This table holds minimum direct gaps for 7 crystals that contain thallium. The values come from revPBE calculations run in GPAW 26.7.0. These calculations start from structures that had already been relaxed with PBE. The mean atomic mass needs no calculation, since the formula already fixes it.

```
crystal     structure  mean atomic mass (u)  minimum direct gap (eV)
TlClO4          F-43m                  50.6                     4.71
SrLaTlWO6       F-43m                  71.1                     2.52
Tl2BrCl        P4/mmm                 131.0                     2.13
Cs2TlBiBr6      Fm-3m                 115.9                     1.77
Cs2TlPb3I9      P-3m1                 148.9                     1.50
GaTlTeSe           C2                 120.2                     0.54
Tl2Te5           I4/m                 149.5                     0.31
```

The minimum direct gap and the mean atomic mass tend to move in opposite directions: a larger minimum direct gap usually comes with a lower mean atomic mass. The tendency does not hold for Tl2BrCl and Cs2TlBiBr6. The minimum direct gap of Tl2BrCl is larger, at 2.13 eV against 1.77 eV, but its mean atomic mass is higher: 131.0 u against 115.9 u. TlClO4 tops the table in minimum direct gap with 4.71 eV, while Tl2Te5 comes last with 0.31 eV.